# Crystals of space group I-42m that contain sulfur and their density, lattice parameter a and formation energy

The table below lists the density, lattice parameter a and formation energy of 11 crystals of space group I-42m that contain sulfur, calculated with PET-OMat-S+D3(BJ) in UPET. The mean atomic mass column needs no calculation of the crystal. The formula fixes it.

\begin{tabular}{lrrrr}
\hline
crystal & density (g/cm³) & mean atomic mass (u) & a (Å) & formation energy (eV/atom) \\
\hline
CdAu2SnS4 & 6.543 & 94.16 & 5.79 & -0.2590 \\
Cd4TeSeS2 & 5.290 & 90.04 & 6.10 & -0.5488 \\
CdAg2SnS4 & 4.944 & 71.89 & 5.71 & -0.4036 \\
CdCu2SnS4 & 4.847 & 60.81 & 5.55 & -0.4764 \\
ScCd2CuS4 & 4.228 & 57.70 & 5.63 & -0.9278 \\
GeSn3S8 & 3.884 & 57.10 & 5.23 & -0.4263 \\
Cu2ZnSnS4 & 4.673 & 54.93 & 5.38 & -0.5263 \\
Ge3SnS8 & 3.628 & 49.42 & 5.03 & -0.4127 \\
LiGa2AgS4 & 3.933 & 47.81 & 5.25 & -0.8404 \\
Li2CdSnS4 & 3.518 & 46.66 & 5.63 & -0.9641 \\
ScZn2CuS4 & 3.824 & 45.94 & 5.36 & -1.0243 \\
\hline
\end{tabular}

Among these crystals, ScZn2CuS4 has the lowest formation energy (-1.0243 eV/atom) and CdAu2SnS4 the highest (-0.2590 eV/atom). Compare the mean atomic mass and formation energy columns: a higher mean atomic mass tends to go with a higher formation energy. Ge3SnS8 and Cd4TeSeS2 break the rule: Cd4TeSeS2 has a higher mean atomic mass (90.04 u against 49.42 u) and still a lower formation energy (-0.5488 eV/atom against -0.4127 eV/atom). The same happens with ScCd2CuS4 and Cu2ZnSnS4: the mean atomic mass of ScCd2CuS4 is higher (57.70 u against 54.93 u), but its formation energy of -0.9278 eV/atom is lower than the -0.5263 eV/atom of Cu2ZnSnS4.